The table brings together 10 tin-doped crystals that contain silicon and their substitution energy and gap between filled and empty levels, every figure the result of a calculation with r2SCAN, run in GPAW.

| crystal | crystal structure | defect | substitution energy (eV) | gap between filled and empty levels (eV) |
|---|---|---|---|---|
| CrSi2 | P6_422 | Sn-doped, cell of 27 atoms | 2.73 | 0.471 |
| CoSi | P2_13 | Sn-doped, cell of 32 atoms | 2.53 | 0.000 |
| Be2SiGeP4 | I-4 | Sn-doped, cell of 32 atoms | 2.48 | 0.000 |
| ZrTiPt2Si2 | Pmn2_1 | Sn-doped, cell of 24 atoms | 1.68 | 0.000 |
| Si3As4 | P-43m | Sn-doped, cell of 28 atoms | 1.11 | 0.000 |
| Si4Ge | R3m | Sn-doped, cell of 30 atoms | 0.56 | 0.664 |
| Si7Ge | P-43m | Sn-doped, cell of 32 atoms | 0.54 | 0.563 |
| SiGe | Imm2 | Sn-doped, cell of 32 atoms | 0.47 | 0.602 |
| SiGe2 | I-4m2 | Sn-doped, cell of 30 atoms | 0.32 | 0.707 |
| SiGe9 | I-4 | Sn-doped, cell of 40 atoms | 0.25 | 0.485 |

Averaged over the 6 crystals that contain germanium, the gap between filled and empty levels is 0.503 eV. For the others, it is 0.118 eV. On the whole, crystals with a higher substitution energy have a smaller gap between filled and empty levels, though the rule is not strict. The trend is not without exceptions. The substitution energy of Sn-doped Si4Ge is higher than that of Sn-doped SiGe9, 0.56 eV compared with 0.25 eV, but the gap between filled and empty levels of Sn-doped Si4Ge is larger: 0.664 eV against 0.485 eV.

The defects are taken to be neutral, and the energies count atoms as exchanged with the elements in their pure form.